The table below lists 14 films that contain scandium with their work function and density of states near the Fermi level. All values were calculated with PBEsol in VASP.

| crystal | crystal structure | film | work function (eV) | DOS within 0.2 eV of the Fermi level (states/eV per atom) |
|---|---|---|---|---|
| ScIr3(111) | – | 9 Å, Sc at the surface | 4.6 | 1.014 |
| ScHfPt3Si2(010) | – | 9 Å, Hf at the surface | 4.3 | 0.392 |
| Sc2TaN3(110) | – | 10 Å, Ta at the surface | 4.1 | 0.476 |
| ScZnPd(100) | Cmcm | 4.3 Å | 4.1 | 0.780 |
| MgSc2Al(110) | – | 7 Å, Mg at the surface | 4.0 | 0.940 |
| ScZn(110) | CsCl type | 9.3 Å | 3.9 | 1.304 |
| Sc2Zr3B10(11-20) | – | 8 Å, Sc at the surface | 3.7 | 0.395 |
| Sc2ZnAl(110) | Heusler | 4.7 Å | 3.6 | 1.260 |
| Sc2Hf4Ta9(001) | – | 9 Å, Sc at the surface | 3.2 | 1.147 |
| LuScSb(101) | – | 7 Å, Lu at the surface | 3.2 | 1.655 |
| ScZr3Hf4Si8(001) | – | 12 Å, Sc at the surface | 3.2 | 0.607 |
| YScSb(101) | – | 7 Å, Y at the surface | 3.0 | 1.727 |
| ScNb2N3(11-20) | – | 9 Å, Sc at the surface | 3.0 | 0.392 |
| Sc2ZrN3(110) | – | 10 Å, Zr at the surface | 2.9 | 0.385 |

YScSb(101) has the highest density of states near the Fermi level of all entries (1.727 states/eV per atom), while Sc2ZrN3(110) has the lowest (0.385 states/eV per atom). In this table, the density of states near the Fermi level and the work function show no clear relation.